Using GPAW 26.7.0 with LDA, we calculated the minimum direct gaps of 14 crystals that contain selenium. The table summarizes the values. The structures used here come from an earlier relaxation with PBEsol. Unlike the other columns, the mean atomic mass comes from the formula alone, not from the calculations.

<table>
<tr><th>crystal</th><th>minimum direct gap (eV)</th><th>mean atomic mass (u)</th></tr>
<tr><td>RbYSeO (Pmm2)</td><td>0.4</td><td>67</td></tr>
<tr><td>MgHgTeSe (Pmm2)</td><td>0.4</td><td>108</td></tr>
<tr><td>ZnSnSeS (R3m)</td><td>0.9</td><td>74</td></tr>
<tr><td>RbLuSe2 (R-3m)</td><td>2.3</td><td>105</td></tr>
<tr><td>Y2Se3 (P-3m1)</td><td>1.4</td><td>83</td></tr>
<tr><td>CdSeO3 (Pnma)</td><td>3.3</td><td>48</td></tr>
<tr><td>CsSe3Cl (R3m)</td><td>1.0</td><td>81</td></tr>
<tr><td>Pb7TeSe6 (C2/m)</td><td>0.2</td><td>147</td></tr>
<tr><td>Sn2SeS3 (Ima2)</td><td>0.6</td><td>69</td></tr>
<tr><td>Li2Se (antifluorite)</td><td>3.3</td><td>31</td></tr>
<tr><td>Ca2TeSe (R3m)</td><td>2.4</td><td>72</td></tr>
<tr><td>Hg2Pb2SeS3 (P3m1)</td><td>0.2</td><td>124</td></tr>
<tr><td>KLiSe2 (P6_3/mmc)</td><td>0.8</td><td>51</td></tr>
<tr><td>Pb2SeS (P2/m)</td><td>0.2</td><td>131</td></tr>
</table>

Splitting the table by whether the crystals contain lead gives 3 crystals with a mean minimum direct gap of 0.2 eV, and a mean of 1.5 eV for the rest. In most cases, a higher mean atomic mass goes together with a smaller minimum direct gap. Compare RbLuSe2 and RbYSeO: the mean atomic mass is higher for RbLuSe2 (105 u as opposed to 67 u), yet the minimum direct gap of RbLuSe2 is larger, at 2.3 eV against 0.4 eV. The same departure from the tendency is seen for Y2Se3 relative to Sn2SeS3. Y2Se3 has a higher mean atomic mass, 83 u as opposed to 69 u. Its minimum direct gap is nevertheless larger, at 1.4 eV compared with 0.6 eV for Sn2SeS3.

Calculations of this kind do not show whether all of these crystals can be made, and some of them exist only on paper.